Here are the formation energy and longitudinal speed of sound of 16 crystals of two elements. None of these values is taken from experiment: each comes from my own optB86b-vdW calculation in VASP 6.6.1.

| crystal | structure | formation energy (eV/atom) | longitudinal speed of sound (km/s) |
|---|---|---|---|
| AlPt7 | Fm-3m | -0.336 | 4.25 |
| InAs | zinc blende | -0.182 | 3.93 |
| NiSi2 | fluorite | -0.336 | 6.61 |
| InN | zinc blende | -0.025 | 5.36 |
| AlRh7 | Fm-3m | -0.264 | 6.31 |
| GaAs | zinc blende | -0.315 | 4.79 |
| ThBi | NiAs type | -0.514 | 3.12 |
| CuIr | P4/mmm | 0.273 | 4.59 |
| HfGe | rock salt | -0.617 | 4.24 |
| ThBi | CsCl type | -0.595 | 3.14 |
| AlAs | zinc blende | -0.492 | 5.78 |
| NbIr | P4/mmm | -0.556 | 5.33 |
| AlIr7 | Fm-3m | -0.222 | 5.46 |
| NiCu2 | fluorite | 0.456 | 4.20 |
| Co2P | antifluorite | -0.587 | 7.25 |
| Ga2Pt | antifluorite | -0.552 | 3.72 |

Knowing the longitudinal speed of sound of a crystal in this table tells me little about its formation energy. The longitudinal speed of sound is highest for Co2P, with 7.25 km/s, and lowest for ThBi (NiAs type), with 3.12 km/s. In the series AlAs 5.78 km/s, GaAs 4.79 km/s, InAs 3.93 km/s, one element moves down its group and the longitudinal speed of sound decreases every time.